Results for substitution energy and change in volume per atom of bromine-doped crystals

Below, 15 bromine-doped crystals are listed together with their substitution energy and change in volume per atom, which were obtained from rev-vdW-DF2 calculations in VASP 6.6.1.

| crystal | crystal structure | defect | substitution energy (eV) | change in volume (%) |
|---|---|---|---|---|
| WMoTe4 | P-6m2 | Br-doped, cell of 24 atoms | 0.2 | -0.851 |
| WMo3Te4S4 | P3m1 | Br-doped, cell of 36 atoms | 0.4 | -0.817 |
| MoTe2 | P6_3/mmc | Br-doped, cell of 24 atoms | 0.1 | -0.634 |
| WMo3Te4Se4 | P3m1 | Br-doped, cell of 48 atoms | 0.2 | -0.590 |
| CrTe2 | P-3m1 | Br-doped, cell of 27 atoms | -0.9 | 0.182 |
| WMo3Te6Se2 | P-6m2 | Br-doped, cell of 36 atoms | 0.7 | 0.189 |
| GeSb4Te7 | P-3m1 | Br-doped, cell of 36 atoms | -0.3 | 0.192 |
| WMo3Te5Se3 | P3m1 | Br-doped, cell of 36 atoms | 0.8 | 0.197 |
| HfPtSe4 | P-3m1 | Br-doped, cell of 24 atoms | 0.4 | 0.380 |
| TaWS4 | P-3m1 | Br-doped, cell of 36 atoms | 0.0 | 0.795 |
| Ta2CuS4 | P3m1 | Br-doped, cell of 28 atoms | 1.1 | 0.908 |
| Sb2Te2Se | P-1 | Br-doped, cell of 30 atoms | -0.1 | 1.228 |
| CrPtSe4 | P-3m1 | Br-doped, cell of 24 atoms | -0.7 | 1.494 |
| PtSn2S6 | C2/m | Br-doped, cell of 27 atoms | 0.4 | 1.539 |
| GeSb2S4 | R3m | Br-doped, cell of 28 atoms | 0.2 | 3.115 |

Across these crystals, the substitution energy gives no clear indication of the change in volume per atom. The highest substitution energy in the table is found for Br-doped Ta2CuS4 (1.1 eV), the lowest for Br-doped CrTe2 (-0.9 eV).